This table shows the band gap and mean nearest-neighbour distance of 13 crystals that contain magnesium. None of the values is measured: all were calculated in VASP with r2SCAN+rVV10.

```
crystal	structure	band gap (eV)	mean nearest-neighbour distance (Å)
MgGe4SnO6	Pmm2	0.544	1.97
SrCaMg4	P6_3mc	0.000	3.31
MgSiAs2	I-42d	1.443	2.42
MgHfBi2	R-3m	0.000	3.00
MgGeAs2	I-42d	1.239	2.48
MgAg3	Cu3Au type	0.000	2.90
MgBe3Te4	P-43m	2.442	2.51
MgZnO2	R3m	2.171	1.96
Y4MgP4O	P-43m	0.376	2.30
MgPd	CsCl type	0.000	2.72
BaSrMg4	P6_3mc	0.000	3.38
MgHfGe2O5	P3m1	1.222	2.01
MgPbTeSe	P3m1	0.977	2.71
```

If we compare the band gap with the mean nearest-neighbour distance, we see a general tendency for a larger band gap to come with a smaller mean nearest-neighbour distance. We should not read too much into this tendency. For MgBe3Te4 the band gap is 2.442 eV and for MgGe4SnO6 it is 0.544 eV, so MgBe3Te4 has the larger band gap. Its mean nearest-neighbour distance, however, is larger, at 2.51 Å against 1.97 Å.